The mean nearest-neighbour distance and formation energy given here for 16 crystals of space group Pmm2 were obtained by calculation, with PBEsol as the method and VASP as the code. The mean atomic mass is not a calculated result. It follows directly from the chemical formula.

| crystal | mean nearest-neighbour distance (Å) | mean atomic mass (u) | formation energy (eV/atom) |
|---|---|---|---|
| Pt2WMo | 2.7255 | 167.5 | -0.3219 |
| Pt8SiGe3 | 2.4607 | 150.6 | -0.3051 |
| Hf3Zn | 2.9644 | 150.2 | 0.0174 |
| AgIrWMo | 2.7481 | 145.0 | 0.1631 |
| Cd4Te3Se | 2.7279 | 113.9 | -0.4158 |
| AgPd2Sn | 2.7988 | 109.9 | -0.3549 |
| MgHf2Ti | 2.9815 | 107.3 | 0.1517 |
| Cs2Pb2H3Br3 | 2.6193 | 92.3 | -0.6469 |
| TaVP2 | 2.4235 | 73.5 | -0.9271 |
| SrHf2SnO6 | 2.1071 | 65.9 | -3.0416 |
| Al6Sb3AsP2 | 2.4812 | 55.3 | -0.2704 |
| Rb2TaNbO6 | 2.0807 | 54.1 | -2.6210 |
| AlNi2Cu | 2.4704 | 52.0 | -0.2748 |
| Al5NiAg2 | 2.5821 | 51.2 | -0.1104 |
| LiMn2InO4 | 2.1332 | 37.0 | -1.4901 |
| Ca12Si3GeO4 | 2.4855 | 35.1 | -1.5673 |

Looking at the mean nearest-neighbour distance column, MgHf2Ti stands at the top with 2.9815 Å, whereas Rb2TaNbO6, at 2.0807 Å, has the smallest mean nearest-neighbour distance of the table. For most pairs of crystals in the table, the one whose formation energy is higher also has the larger mean nearest-neighbour distance.

One exception is Al6Sb3AsP2 compared with Cd4Te3Se. Although the formation energy of Al6Sb3AsP2 is higher, at -0.2704 eV/atom against -0.4158 eV/atom, its mean nearest-neighbour distance of 2.4812 Å is smaller than the 2.7279 Å of Cd4Te3Se. The comparison of Al5NiAg2 with AgPd2Sn gives another exception. Although the formation energy of Al5NiAg2 is higher at -0.1104 eV/atom, against -0.3549 eV/atom for AgPd2Sn, its mean nearest-neighbour distance of 2.5821 Å is smaller than the 2.7988 Å found for AgPd2Sn.